Computed values for crystals that contain scandium: maximum zone-centre phonon frequency without LO shift, formation energy, volume per atom and elastic constant C13

Listed here are 16 crystals that contain scandium with their maximum zone-centre phonon frequency without LO shift, formation energy, volume per atom and elastic constant C13, all calculated with MACE-MPA-0 using MACE.

```
crystal              max. phonon at Γ, no LO shift (cm⁻¹)  formation energy (eV/atom)  volume per atom (Å³)  C13 (GPa)
Sc2AlGaO6 (P-6m2)                                  709.06                      -3.129                 10.99      125.6
LuScAl2O6 (R3)                                     673.09                      -3.395                 10.63      105.2
ScTiSO6 (P312)                                     669.14                      -2.277                 10.26       99.0
ScAlGaN3 (P3m1)                                    667.64                      -1.042                  9.94      100.7
RbScHf2O6 (P4/mmm)                                 651.77                      -3.169                 15.20       46.8
LuScGa2O6 (P-3m1)                                  651.45                      -2.888                 11.74      129.4
YSc3AlN5 (R3m)                                     648.96                      -1.680                 11.54       84.8
Sc2AgAuO4 (P-6m2)                                  628.55                      -2.364                 14.29       80.3
LaSc2AlO6 (P-3m1)                                  625.74                      -3.220                 13.27       89.4
LiScO2 (P4_12_12)                                  618.94                      -2.974                 13.32       37.6
Sc2SeO2 (I4/mmm)                                   532.99                      -2.985                 14.90       29.4
Sc2O3 (P-3m1)                                      532.12                      -3.579                 11.26      117.9
YScN2 (I4_1/amd)                                   482.46                      -1.792                 13.22       98.2
Sc3AuRu2 (P4/mmm)                                  289.39                      -0.702                 17.56       80.3
ScInSe3 (P6_3/mmc)                                 287.20                      -0.973                 27.33       24.6
Sc5CoSb3 (P6_3/mcm)                                215.85                      -0.744                 21.29       35.5
```

- The elastic constant C13 ranges from 24.6 GPa for ScInSe3 to 129.4 GPa for LuScGa2O6.
- On the whole, a larger volume per atom goes with a lower elastic constant C13.
- One departure from the tendency involves LuScGa2O6 and ScTiSO6. Although LuScGa2O6 has the larger volume per atom of the two, at 11.74 Å³ against 10.26 Å³, its elastic constant C13 of 129.4 GPa is higher than the 99.0 GPa of ScTiSO6.
- The volume per atom of LiScO2, 13.32 Å³, is close to that of YScN2, 13.22 Å³. Their elastic constants C13, however, are 37.6 GPa and 98.2 GPa.
- The 3 crystals that contain gallium have a mean elastic constant C13 of 118.6 GPa, against 71.5 GPa for the rest.